Calculated density of states near the Fermi level and density for crystals of three elements

Calculations with PBE in VASP supplied the density of states near the Fermi level and density for the 10 crystals of three elements listed here. The mean atomic mass is included for reference. It depends only on the formula and not on any calculation.

| crystal | structure | mean atomic mass (u) | DOS within 0.2 eV of the Fermi level (states/eV per atom) | density (g/cm³) |
|---|---|---|---|---|
| AlW6Si | Pm-3 | 144.8 | 0.456 | 15.6 |
| ZrNbAg2 | Amm2 | 100.0 | 0.998 | 8.8 |
| ScNbTe2 | P-3m1 | 98.3 | 0.497 | 7.1 |
| InAgSe2 | P4/mmm | 95.2 | 0.419 | 6.9 |
| Zr3Hf3N4 | C2/m | 86.5 | 0.416 | 10.1 |
| LaFeSi | P4/nmm | 74.3 | 0.922 | 6.1 |
| Al3RuW | I4mm | 73.2 | 0.758 | 8.3 |
| LiMg2Tl | Heusler | 65.0 | 0.313 | 5.1 |
| RuSO | Cmmm | 49.7 | 0.674 | 6.0 |
| TaVS8 | P422 | 48.8 | 0.320 | 4.4 |

The highest density in the table belongs to AlW6Si (15.6 g/cm³), the lowest to TaVS8 (4.4 g/cm³). Read row by row, the table suggests that the density mostly follows the mean atomic mass upward. One departure from the rule concerns ScNbTe2 and Zr3Hf3N4. Although ScNbTe2 has the higher mean atomic mass (98.3 u, compared with 86.5 u), its density of 7.1 g/cm³ is lower than the 10.1 g/cm³ of Zr3Hf3N4. With a volume per atom of 23.03 Å³, against 14.28 Å³ for Zr3Hf3N4, the atoms of ScNbTe2 are spread out enough to make it the less dense of the two, even though they are heavier. Because PBE typically yields slightly larger volumes than measurement, its densities tend to be slightly underestimated.